The following values of band gap and electron affinity for 8 films that contain oxygen are calculated, not measured. The calculations used PBEsol as implemented in VASP.

```
crystal,crystal structure,film,band gap (eV),electron affinity (eV)
ZnCdO2(11-20),–,"8 Å, Cd at the surface",0.747,5.043
NbVO5(010),Cm,5.5 Å,1.729,4.816
LaYV2O8(100),I-4m2,10.9 Å,2.765,4.333
HfSiO4(100),P4/nbm,7.5 Å,3.971,3.566
NaScSi2O6(001),C2/c,5.1 Å,2.764,3.159
ScZnAlO4(11-20),R3m,8.0 Å,3.063,2.826
Y2O3(0001),P-3m1,5.8 Å,3.900,2.511
MgO(001),–,"10 Å, Mg at the surface",3.672,1.598
```

The electron affinity ranges from 1.598 eV for MgO(001) to 5.043 eV for ZnCdO2(11-20). There is a broad tendency for the electron affinity to fall as the band gap rises, with some exceptions. HfSiO4(100) and ScZnAlO4(11-20) run against this trend. The band gap of HfSiO4(100) is larger (3.971 eV versus 3.063 eV), while its electron affinity is larger (3.566 eV versus 2.826 eV).